## Density, formation energy and mean nearest-neighbour distance of crystals that contain aluminium

Using PBEsol in GPAW, density, formation energy and mean nearest-neighbour distance were calculated for 10 crystals that contain aluminium, and the table gives the results. Mean atomic masses are taken from the formula and are not results of the calculations.

\begin{tabular}{lrrrrr}
\hline
crystal & structure & density (g/cm³) & formation energy (eV/atom) & mean nearest-neighbour distance (Å) & mean atomic mass (u) \\
\hline
HfTi3AlN3 & P-6m2 & 6.911 & -1.59 & 2.1992 & 48.9 \\
Zr6AlSiC4 & P-6m2 & 5.933 & -0.87 & 2.3811 & 54.2 \\
AlIn7As8 & Pmm2 & 5.419 & -0.22 & 2.5866 & 89.4 \\
Ti3Ta2Al11 & P4mm & 5.315 & -0.36 & 2.7511 & 50.1 \\
AlIn2P2N & P3m1 & 4.549 & -0.15 & 2.2775 & 55.4 \\
NbAlO4 & I-4m2 & 4.460 & -2.82 & 1.9343 & 30.6 \\
GaAlAs2 & Cm & 4.452 & -0.36 & 2.4583 & 61.6 \\
BaAlS2F & P4/mmm & 4.390 & -2.08 & 2.3946 & 49.5 \\
NbAlO4 & Cmc2\_1 & 4.285 & -2.69 & 1.8294 & 30.6 \\
Al4SbAs2P & I-4 & 3.595 & -0.36 & 2.4466 & 51.3 \\
\hline
\end{tabular}

In most cases, the mean nearest-neighbour distance is larger where the mean atomic mass is higher. Against the trend, the mean nearest-neighbour distance of AlIn2P2N (2.2775 Å) is smaller than that of Ti3Ta2Al11 (2.7511 Å), even though the mean atomic mass of AlIn2P2N is higher, 55.4 u against 50.1 u. Ti3Ta2Al11 shows the largest mean nearest-neighbour distance here (2.7511 Å), NbAlO4 (Cmc2_1) the smallest (1.8294 Å).